Calculations with r2SCAN+D3(BJ) in VASP 6.6.1 provide the maximum atomic spin moment and mean nearest-neighbour distance of the 6 sheets that contain vanadium gathered in the table below.

| crystal | form | max. spin moment of an atom (μB) | mean nearest-neighbour distance (Å) |
|---|---|---|---|
| VAgP2Se6 | single layer | 2.0 | 2.296 |
| VClO | single layer | 1.9 | 2.099 |
| VTe2 | 2 layers | 1.6 | 2.713 |
| VSnSe4 | 2 layers | 1.4 | 2.553 |
| VSnSe2S2 | 2 layers | 1.3 | 2.466 |
| VF4 | 2 layers | 1.0 | 1.811 |

If one sets the mean nearest-neighbour distance against the maximum atomic spin moment, no consistent pattern emerges for these crystals. The largest maximum atomic spin moment in the table belongs to VAgP2Se6 and the smallest to VF4, the two values being 2.0 μB and 1.0 μB.